This covers 8 crystals that contain antimony. The density of states near the Fermi level, formation energy, volume per atom and density in the table were all obtained from PBEsol calculations in SIESTA.

| crystal | structure | DOS within 0.2 eV of the Fermi level (states/eV per atom) | formation energy (eV/atom) | volume per atom (Å³) | density (g/cm³) |
|---|---|---|---|---|---|
| Cu2Au2BiSb | I4mm | 0.40 | 0.050 | 19.0 | 12.4 |
| AgSb | NiAs type | 0.43 | 0.118 | 23.3 | 8.2 |
| CdAgSb | half-Heusler | 0.31 | 0.047 | 23.7 | 8.0 |
| CaZn2Sb2 | P-3m1 | 0.03 | -0.353 | 24.7 | 5.6 |
| MgSnSb2 | Ima2 | 0.45 | -0.083 | 26.8 | 6.0 |
| SnSb3 | R-3m | 0.36 | -0.023 | 29.3 | 6.9 |
| In4Sb3N | P-43m | 0.41 | 0.088 | 29.4 | 5.9 |
| KPbSb | P4/nmm | 0.36 | -0.278 | 38.0 | 5.4 |

Of all the crystals listed, AgSb has the highest formation energy and CaZn2Sb2 the lowest formation energy: 0.118 eV/atom and -0.353 eV/atom, respectively. There is a general tendency for the formation energy to be higher where the density is higher, with some exceptions. A case that breaks the pattern is CdAgSb. Its density is higher than that of In4Sb3N (8.0 g/cm³ vs. 5.9 g/cm³), and still its formation energy is lower, 0.047 eV/atom against 0.088 eV/atom for In4Sb3N.